### Calculated mean nearest-neighbour distance and density of crystals of space group Cmmm that contain indium

We report the mean nearest-neighbour distance and density of 7 crystals of space group Cmmm that contain indium, calculated at the PET-OMat-S level with UPET. The mean atomic mass listed in the table is obtained from the composition alone and not from the calculations.

| crystal | mean nearest-neighbour distance (Å) | mean atomic mass (u) | density (g/cm³) |
|---|---|---|---|
| YSc3InN5 | 2.27 | 40.86 | 5.40 |
| Mg2InSn | 3.19 | 70.53 | 4.93 |
| In3Ni2Pd | 2.69 | 94.71 | 8.40 |
| ScZr2InN4 | 2.29 | 49.78 | 6.77 |
| GaIn | 3.05 | 92.27 | 6.57 |
| ScInN2 | 2.28 | 46.95 | 6.34 |
| YZr2InN4 | 2.32 | 55.28 | 7.10 |

Across the table, the mean nearest-neighbour distance spans from 2.27 Å in YSc3InN5 up to 3.19 Å in Mg2InSn. A larger mean nearest-neighbour distance is, for the most part, accompanied by a higher mean atomic mass. Comparing Mg2InSn with In3Ni2Pd illustrates a departure from the trend. With a mean nearest-neighbour distance of 3.19 Å against 2.69 Å, Mg2InSn might be expected to follow the pattern, yet its mean atomic mass of 70.53 u is lower than the 94.71 u found for In3Ni2Pd.